The minimum direct gaps of crystals of two elements

I ran r2SCAN+D3(BJ) calculations in VASP 6.6.1 for 9 crystals of two elements, and the table collects the resulting minimum direct gaps. Before these calculations, I had relaxed the crystal structures with r2SCAN. No calculation lies behind the mean atomic mass. The formula fixes it.

\begin{tabular}{lrrr}
\hline
crystal & structure & mean atomic mass (u) & minimum direct gap (eV) \\
\hline
InI & Cmcm & 120.9 & 1.62 \\
SiGe3 & Imm2 & 61.5 & 0.44 \\
SnO2 & I4\_1/amd & 50.2 & 2.63 \\
CuCl & zinc blende & 49.5 & 0.95 \\
CaCl2 & Pnnm & 37.0 & 6.07 \\
MgS & P6\_3mc & 28.2 & 4.16 \\
CaF2 & Pnnm & 26.0 & 7.50 \\
CaF2 & fluorite & 26.0 & 8.18 \\
Si3N4 & Fd-3m & 20.0 & 4.05 \\
\hline
\end{tabular}

The largest minimum direct gap in the table belongs to CaF2 (fluorite), at 8.18 eV, and the smallest to SiGe3, at 0.44 eV. The minimum direct gap and the mean atomic mass largely move against each other: the larger the one, the lower the other, as a rule.

CaCl2 and Si3N4 break the pattern. With 6.07 eV, CaCl2 has the larger minimum direct gap (against 4.05 eV for Si3N4), while its mean atomic mass of 37.0 u is higher than the 20.0 u of Si3N4. On average, the minimum direct gap is 7.25 eV for the 3 crystals that contain calcium and 2.31 eV for the rest.